Calculated Poisson's ratio, bulk modulus and elastic constant C44 of crystals that contain platinum

Listed below are 8 crystals that contain platinum with their Poisson's ratio, bulk modulus and elastic constant C44. All values were computed with MACE-MPA-0 using MACE 0.3.16. Whether each of these crystals can actually be made is not determined by such calculations, and some are known only on paper.

| crystal | structure | Poisson's ratio | bulk modulus (GPa) | C44 (GPa) |
|---|---|---|---|---|
| Au2PtSnO4 | P-3m1 | 0.4256 | 104.08 | 13.98 |
| FeNi2Pt2 | R-3m | 0.3627 | 216.20 | 51.86 |
| Pt3Ru2 | R-3m | 0.3369 | 279.48 | 63.42 |
| LiPt | CsCl type | 0.2999 | 105.19 | 69.16 |
| NiPtRh6 | P-6m2 | 0.3269 | 247.80 | 72.43 |
| Mn2Fe3Ni4Pt | P4mm | 0.2921 | 145.37 | 114.09 |
| MnNi9PtRu | P4mm | 0.2999 | 204.06 | 123.47 |
| FeCo2Ni4Pt | P4mm | 0.2976 | 204.90 | 125.97 |

The Poisson's ratio is highest for Au2PtSnO4 and lowest for Mn2Fe3Ni4Pt, at 0.4256 and 0.2921 respectively. The table shows a broad inverse relation between Poisson's ratio and elastic constant C44: a higher Poisson's ratio usually accompanies a lower elastic constant C44. The trend does not hold for NiPtRh6 relative to LiPt: Poisson's ratio 0.3269 against 0.2999, elastic constant C44 72.43 GPa against 69.16 GPa. The crystal with the higher Poisson's ratio thus has the higher elastic constant C44. Pair with matching Poisson's ratio but differing elastic constant C44: LiPt (0.2999, 69.16 GPa) and FeCo2Ni4Pt (0.2976, 125.97 GPa).